**Crystals of space group P-3m1: elastic constant C12 and elastic constant C13**

The table lists elastic constant C12 and elastic constant C13 for 10 crystals of space group P-3m1. All values were calculated with vdW-DF-C09 in SIESTA.

```
crystal  C12 (GPa)  C13 (GPa)
Mg3P2           55      33.10
La2O3          131      91.95
HfSeS           26      12.31
CdH2O2          67      34.02
ZrSnTe4         21      17.75
NiH2O2          84      45.81
ZrSnSe4         29      17.62
In2O3          165     121.30
CdAg2S2         97      75.32
NiRuBi2         91      92.39
```

- The elastic constant C12 of In2O3 is 165 GPa, the highest here. The elastic constant C12 of ZrSnTe4 is 21 GPa, the lowest here.
- There is a tendency here. Crystals with a higher elastic constant C13 usually have a higher elastic constant C12.
- An example that breaks the trend is ZrSnTe4, whose elastic constant C13 of 17.75 GPa is higher than the 12.31 GPa of HfSeS, but whose elastic constant C12 of 21 GPa is lower than the 26 GPa of HfSeS.
- The mean elastic constant C12 is 112 GPa over the 4 crystals that contain oxygen. Over the others it is 53 GPa.